Computed volume per atom, density and minimum direct gap of crystals of space group P3 that contain oxygen

This table gives the volume per atom, density and minimum direct gap of 7 crystals of space group P3 that contain oxygen. The values come from PBEsol calculations run in CP2K. The mean atomic mass was taken from the formula, not from the calculations.

```json
[
  {"crystal": "HfSi2PbO8", "volume per atom (Å³)": 21.273, "mean atomic mass (u)": 47, "density (g/cm³)": 3.707, "minimum direct gap (eV)": 1.7},
  {"crystal": "HfSi2CO8", "volume per atom (Å³)": 14.934, "mean atomic mass (u)": 31, "density (g/cm³)": 3.471, "minimum direct gap (eV)": 5.0},
  {"crystal": "HfSi2GeO8", "volume per atom (Å³)": 18.619, "mean atomic mass (u)": 36, "density (g/cm³)": 3.235, "minimum direct gap (eV)": 4.4},
  {"crystal": "HfTiSi2O8", "volume per atom (Å³)": 21.384, "mean atomic mass (u)": 34, "density (g/cm³)": 2.656, "minimum direct gap (eV)": 4.3},
  {"crystal": "Si3SnO8", "volume per atom (Å³)": 17.290, "mean atomic mass (u)": 28, "density (g/cm³)": 2.649, "minimum direct gap (eV)": 3.3},
  {"crystal": "Si3GeO8", "volume per atom (Å³)": 16.002, "mean atomic mass (u)": 24, "density (g/cm³)": 2.463, "minimum direct gap (eV)": 4.8},
  {"crystal": "TiSi3O8", "volume per atom (Å³)": 16.986, "mean atomic mass (u)": 22, "density (g/cm³)": 2.119, "minimum direct gap (eV)": 4.4}
]
```

The volume per atom ranges from 14.934 Å³ for HfSi2CO8 to 21.384 Å³ for HfTiSi2O8. Crystals with a larger minimum direct gap mostly have a smaller volume per atom. This is a tendency, and exceptions occur. HfSi2GeO8 and Si3SnO8 form an exception. The minimum direct gap of HfSi2GeO8 is 4.4 eV, against 3.3 eV for Si3SnO8. The volume per atom of HfSi2GeO8 is 18.619 Å³, which is larger than the 17.290 Å³ of Si3SnO8.